For 10 films with (100) faces that contain phosphorus, the ionisation energy, band gap and mean nearest-neighbour distance listed here were obtained from calculations with PBEsol, carried out in VASP.

\begin{tabular}{lrrrrr}
\hline
crystal & crystal structure & film & ionisation energy (eV) & band gap (eV) & mean nearest-neighbour distance (Å) \\
\hline
NbPO5(100) & P4/nmm & 9.7 Å & 7.574 & 2.3 & 1.6065 \\
Al2GaP3(100) & I-4m2 & 3.9 Å & 5.883 & 2.1 & 2.2891 \\
Al2InP3(100) & Imm2 & 7.9 Å & 5.625 & 1.4 & 2.3698 \\
Al2Ga2P3Cl3(100) & C2 & 10.2 Å & 5.513 & 1.3 & 2.3449 \\
Ga2In3P5(100) & C2 & 13.5 Å & 4.694 & 1.1 & 2.4220 \\
Al2Ga3As2P3(100) & Imm2 & 7.8 Å & 5.306 & 1.0 & 2.3575 \\
Al4InSb4P(100) & I-4 & 14.4 Å & 4.950 & 0.5 & 2.5700 \\
In3SbAsP(100) & Imm2 & 10.9 Å & 4.659 & 0.5 & 2.6178 \\
Al5As4P(100) & I-4m2 & 6.0 Å & 5.400 & 0.2 & 2.4188 \\
Al3Ga2As4P(100) & I-4m2 & 6.0 Å & 5.244 & 0.2 & 2.4183 \\
\hline
\end{tabular}

With respect to mean nearest-neighbour distance, Ga2In3P5(100) and Al3Ga2As4P(100) are almost alike, at 2.4220 Å and 2.4183 Å. With respect to band gap, they are not: 1.1 eV against 0.2 eV. As a rule, the mean nearest-neighbour distance and the band gap move in opposite directions in this table, although individual crystals may depart from this. An exception is found in Ga2In3P5(100) and Al3Ga2As4P(100). The mean nearest-neighbour distance of Ga2In3P5(100) is larger (2.4220 Å against 2.4183 Å), but its band gap, at 1.1 eV, is larger than that of Al3Ga2As4P(100), at 0.2 eV. Averaged over the 4 crystals that contain arsenic, the band gap amounts to 0.5 eV. For the others, the average is 1.4 eV.